For 12 films that contain gallium, I calculated surface energy and mean nearest-neighbour distance with PET-OMat-S+D3(BJ) in UPET 0.3.1, and the table collects them.

```
crystal           crystal structure    film  surface energy (J/m²)  mean nearest-neighbour distance (Å)
AlGa2As2N(100)                I-4m2   5.7 Å                    0.9                               2.1985
GaInAs2(11-20)                 P3m1   8.3 Å                    0.6                               2.5042
GaInBiAs(11-20)                 R3m   6.7 Å                    0.6                               2.5870
GaAs(10-10)                wurtzite   3.5 Å                    0.6                               2.4206
GaInSb2(11-20)                  R3m   6.8 Å                    0.6                               2.7123
Al2GaAsP2(11-20)               P3m1   5.9 Å                    1.1                               2.3597
AlGaInN3(11-20)                P3m1   9.1 Å                    1.9                               1.9414
Ga2BAs3(11-20)                 P3m1   5.8 Å                    0.7                               2.2521
GaInP2(100)                  Pmn2_1   6.0 Å                    0.9                               2.3963
Ga3As2P(010)                   Imm2   6.0 Å                    0.9                               2.4028
GaAlN2(11-20)                  P3m1   4.8 Å                    2.4                               1.8475
AlGaO3(100)                    C2/m  17.7 Å                    0.7                               1.8134
```

Mostly, the crystals with a higher surface energy show a smaller mean nearest-neighbour distance. An exception shows up with Al2GaAsP2(11-20), whose surface energy of 1.1 J/m² is higher than that of AlGaO3(100) (0.7 J/m²). Its mean nearest-neighbour distance, 2.3597 Å, is nonetheless larger than the 1.8134 Å of AlGaO3(100). For AlGaO3(100) the mean nearest-neighbour distance is 1.8134 Å, the smallest in the set, whereas GaInSb2(11-20) reaches 2.7123 Å, the largest.